Computed minimum direct gaps for a set of crystals of space group P3m1

For 9 crystals of space group P3m1 we collect here the minimum direct gaps, obtained from calculations with LDA (VWN) in FLEUR. All structures were first relaxed with rev-vdW-DF2 and then used as they were. The mean atomic mass is included for reference. It comes from the formula, not from the calculations.

```json
[
  {"crystal": "BePbSeS", "minimum direct gap (eV)": 0.674, "mean atomic mass (u)": 81.8},
  {"crystal": "HfSeS", "minimum direct gap (eV)": 1.435, "mean atomic mass (u)": 96.5},
  {"crystal": "Ca3SnI8", "minimum direct gap (eV)": 2.110, "mean atomic mass (u)": 104.5},
  {"crystal": "Sc3GeSbSe7", "minimum direct gap (eV)": 0.888, "mean atomic mass (u)": 73.5},
  {"crystal": "Y2GeSb2Te7", "minimum direct gap (eV)": 0.590, "mean atomic mass (u)": 115.6},
  {"crystal": "ZrHfSn2Se4S4", "minimum direct gap (eV)": 0.858, "mean atomic mass (u)": 79.3},
  {"crystal": "SnPb3I8", "minimum direct gap (eV)": 1.850, "mean atomic mass (u)": 146.3},
  {"crystal": "HfSn2Se3S3", "minimum direct gap (eV)": 0.766, "mean atomic mass (u)": 83.2},
  {"crystal": "Zn2GeS3", "minimum direct gap (eV)": 1.282, "mean atomic mass (u)": 49.9}
]
```

No clear connection between the mean atomic mass and the minimum direct gap emerges from these data. A useful split is between the 5 crystals that contain selenium and the others. The mean minimum direct gap is 0.924 eV for the former and 1.458 eV for the latter. The minimum direct gap is largest for Ca3SnI8 (2.110 eV) and smallest for Y2GeSb2Te7 (0.590 eV).